## Results for point defects in crystals that contain indium: defect formation energy, maximum shift of a host atom and outward shift of the neighbours

Below are 12 point defects in crystals that contain indium with their defect formation energy, maximum shift of a host atom and outward shift of the neighbours, each calculated with PBE using VASP.

| crystal | crystal structure | defect | defect formation energy (eV) | max. shift of a host atom (Å) | mean outward shift of neighbours (Å) |
|---|---|---|---|---|---|
| AlInCu2O4 | P-3m1 | Cu-on-In antisite, cell of 32 atoms | 2.1 | 0.077 | −0.076 |
| Ga3InP4 | R3m | Ga vacancy (site 3 of 3), cell of 31 atoms | 4.0 | 0.091 | −0.056 |
| GaInAsP | I2_12_12_1 | Ga-on-P antisite, cell of 32 atoms | 1.7 | 0.118 | 0.077 |
| ScInCu2O4 | P-3m1 | Sc-on-Cu antisite, −1% biaxial strain in the (0001) plane, cell of 32 atoms | −1.5 | 0.123 | 0.104 |
| YSc2InN4 | I-4m2 | Y vacancy, cell of 31 atoms | 8.6 | 0.124 | 0.079 |
| In2AsP | R3m | P-on-In antisite (next to 3 As and 1 P), cell of 28 atoms | 2.0 | 0.134 | −0.127 |
| Ga3In5N8 | P-4 | Ga-on-In antisite (site 1 of 4), cell of 32 atoms | −1.1 | 0.158 | −0.156 |
| AlInSbN | P3m1 | Sb-on-Al antisite, cell of 36 atoms | 2.0 | 0.292 | −0.052 |
| GaIn3Sb2As2 | P-4m2 | In vacancy (next to 4 As), cell of 31 atoms | 2.8 | 0.313 | −0.303 |
| Al3Ga2InN6 | Cm | N vacancy (site 6 of 6), cell of 35 atoms | 4.2 | 0.337 | −0.010 |
| InBSbP | R3m | In vacancy, cell of 27 atoms | 2.0 | 0.372 | −0.337 |
| GaInAs2 | P3m1 | Ga vacancy, cell of 35 atoms | 3.0 | 0.586 | −0.190 |

The defect formation energy spans from −1.5 eV for the Sc-on-Cu antisite in ScInCu2O4 to 8.6 eV for the Y vacancy in YSc2InN4. We see no clear trend linking the defect formation energy to the maximum shift of a host atom in this set.

The defects are neutral, and their energies are for atoms exchanged with the pure elements.